Silicon-doped crystals: substitution energy and change in volume per atom

We calculated the substitution energy and change in volume per atom of 10 silicon-doped crystals with PBEsol, using GPAW. The results are listed below.

```json
[
  {"crystal": "Ge3SnSe8", "crystal structure": "P-4", "defect": "Si-doped, cell of 24 atoms", "substitution energy (eV)": -0.56, "change in volume (%)": -0.479},
  {"crystal": "Ge", "crystal structure": "diamond", "defect": "Si-doped, cell of 32 atoms", "substitution energy (eV)": 0.07, "change in volume (%)": -0.461},
  {"crystal": "Cu2ZnSnSe4", "crystal structure": "I-4", "defect": "Si-doped, cell of 32 atoms", "substitution energy (eV)": 1.93, "change in volume (%)": 1.788},
  {"crystal": "Al7Te10", "crystal structure": "R32", "defect": "Si-doped, cell of 34 atoms", "substitution energy (eV)": 1.66, "change in volume (%)": -0.777},
  {"crystal": "Na3AsS4", "crystal structure": "I-43m", "defect": "Si-doped, cell of 32 atoms", "substitution energy (eV)": -1.02, "change in volume (%)": -1.211},
  {"crystal": "Ge3C", "crystal structure": "P3m1", "defect": "Si-doped, cell of 32 atoms", "substitution energy (eV)": -0.13, "change in volume (%)": -0.447},
  {"crystal": "Al2InAsP2", "crystal structure": "P3m1", "defect": "Si-doped, cell of 24 atoms", "substitution energy (eV)": 2.04, "change in volume (%)": 0.712},
  {"crystal": "AlGa2As3", "crystal structure": "Imm2", "defect": "Si-doped, cell of 30 atoms", "substitution energy (eV)": 1.39, "change in volume (%)": -0.115},
  {"crystal": "AlCuTe2", "crystal structure": "I-42d", "defect": "Si-doped, cell of 32 atoms", "substitution energy (eV)": 1.83, "change in volume (%)": 0.234},
  {"crystal": "GaBAs2", "crystal structure": "R3m", "defect": "Si-doped, cell of 28 atoms", "substitution energy (eV)": 0.78, "change in volume (%)": -0.965}
]
```

The substitution energy ranges from −1.02 eV for Si-doped Na3AsS4 to 2.04 eV for Si-doped Al2InAsP2. Crystals with a larger change in volume per atom mostly have a higher substitution energy as well.

The tendency does not hold for Si-doped Ge3C and Si-doped Al7Te10. Although Si-doped Ge3C has a larger change in volume per atom (−0.447 % against −0.777 %), its substitution energy of −0.13 eV is lower than the 1.66 eV of Si-doped Al7Te10. For the 4 entries that contain aluminium, the mean substitution energy comes to 1.73 eV. The other entries average 0.18 eV.